# Calculated band gaps of crystals that contain antimony

The following band gaps of 8 crystals that contain antimony come from calculations I ran in VASP 6.6.1 with HSE06+D3(BJ). Structural relaxation was done separately, with rev-vdW-DF2, before these runs. The mean atomic mass column comes from the formula alone, not from the calculations.

| crystal | structure | mean atomic mass (u) | band gap (eV) |
|---|---|---|---|
| HgSbAs | P3m1 | 132 | 0.0 |
| Sb2TeSeS | C2/m | 96 | 0.2 |
| GeSbTe3 | R-3 | 115 | 0.3 |
| SiSbTe3 | R-3 | 107 | 0.8 |
| SiSbTe2S | P1 | 87 | 1.0 |
| Si2Sb2Te3S3 | P1 | 78 | 1.1 |
| SiSbS3 | R-3 | 49 | 1.4 |
| Si2Sb2TeS5 | P1 | 59 | 1.4 |

Crystals with a higher mean atomic mass mostly have a smaller band gap. GeSbTe3 and Sb2TeSeS go against this: GeSbTe3 has the higher mean atomic mass of the two (115 u against 96 u), yet its band gap is larger (0.3 eV against 0.2 eV).